The table below contains 6 crystals that contain silicon. For each of them it gives the effective hole mass and Debye temperature, which were calculated with PBEsol using VASP.

\begin{tabular}{lrrr}
\hline
crystal & structure & hole mass (mₑ) & elastic Debye temperature (K) \\
\hline
Mg2SiPbP4 & I-4 & 0.30 & 316.07 \\
Si2GeC3 & P6\_3mc & 0.58 & 952.66 \\
SiGe5N8 & R-3m & 0.74 & 831.94 \\
CrSi2 & P6\_422 & 1.05 & 825.12 \\
SiO2 & rutile & 1.22 & 1170.14 \\
LuNbSi2O8 & I-4m2 & 2.33 & 633.85 \\
\hline
\end{tabular}

LuNbSi2O8 has the largest effective hole mass in this set, 2.33 mₑ, while Mg2SiPbP4 has the smallest, 0.30 mₑ. There is no clear connection between the effective hole mass and the Debye temperature among these crystals.